For 9 crystals of three elements, minimum direct gaps were calculated with HSE06, using VASP. The results are tabulated below. Before this step, each structure was relaxed with PBEsol. Mean atomic mass is not a calculated result. It follows from the formula.

| crystal | minimum direct gap (eV) | mean atomic mass (u) |
|---|---|---|
| YGaN2 (P-4m2) | 3.01 | 47 |
| AlGa5N6 (P3m1) | 3.48 | 38 |
| Pb3Te2Se (P3m1) | 1.33 | 159 |
| Ta2ZnO6 (P4_2/mnm) | 4.44 | 58 |
| LiSbTe2 (P-3m1) | 1.11 | 96 |
| PbClF (P4/nmm) | 4.64 | 87 |
| LiTaO3 (Cmcm) | 5.35 | 47 |
| ZrSiO4 (P2) | 6.45 | 31 |
| Ga3Sb2As (I-4m2) | 0.78 | 88 |

The largest minimum direct gap in the table belongs to ZrSiO4 (6.45 eV), the smallest to Ga3Sb2As (0.78 eV). Crystals with a higher mean atomic mass mostly have a smaller minimum direct gap. PbClF and YGaN2 go against this tendency. PbClF has the higher mean atomic mass (87 u against 47 u), yet its minimum direct gap is larger: 4.64 eV against 3.01 eV. Averaged over the 3 crystals that contain oxygen, minimum direct gap is 5.41 eV. Over the remaining crystals it is 2.39 eV.